Calculations with PBEsol in VASP provide the volume per atom and formation energy of the 15 crystals that contain tin compiled below. The mean atomic mass requires no calculation, since it is fixed by the chemical formula.

| crystal | structure | volume per atom (Å³) | mean atomic mass (u) | formation energy (eV/atom) |
|---|---|---|---|---|
| MgSnO3 | Cm | 11.1 | 38.2 | -2.088 |
| ZnSnO3 | R3m | 11.8 | 46.4 | -1.482 |
| CsRbSnI5Cl | Imm2 | 41.1 | 111.9 | -1.164 |
| La2Sn5Pb | Pmmm | 26.9 | 134.8 | -0.623 |
| SnPb5Se3S3 | C2/m | 26.7 | 124.0 | -0.525 |
| InPtSn | P4/mmm | 22.0 | 142.9 | -0.497 |
| ZnSnS2 | Pmmm | 19.7 | 62.1 | -0.443 |
| SnPb4Te2S3 | C2/m | 28.1 | 129.9 | -0.432 |
| HfSn3S8 | Pmmm | 22.3 | 65.9 | -0.422 |
| BaSn2Sb2 | P-3m1 | 34.0 | 123.7 | -0.369 |
| ZnSn2Te3 | P-3m1 | 28.1 | 114.3 | -0.232 |
| AuSn | P6_3/mmc | 26.9 | 157.8 | -0.039 |
| Sn2P | I4_1/amd | 22.8 | 89.5 | -0.005 |
| Ge3Sn | P-3m1 | 25.6 | 84.1 | 0.053 |
| Cu3Ag3GeSn | Pmm2 | 15.4 | 88.2 | 0.056 |

The formation energy shows no systematic dependence on the mean atomic mass among these crystals. Among the entries, the highest formation energy belongs to Cu3Ag3GeSn, at 0.056 eV/atom, and the lowest to MgSnO3, at -2.088 eV/atom.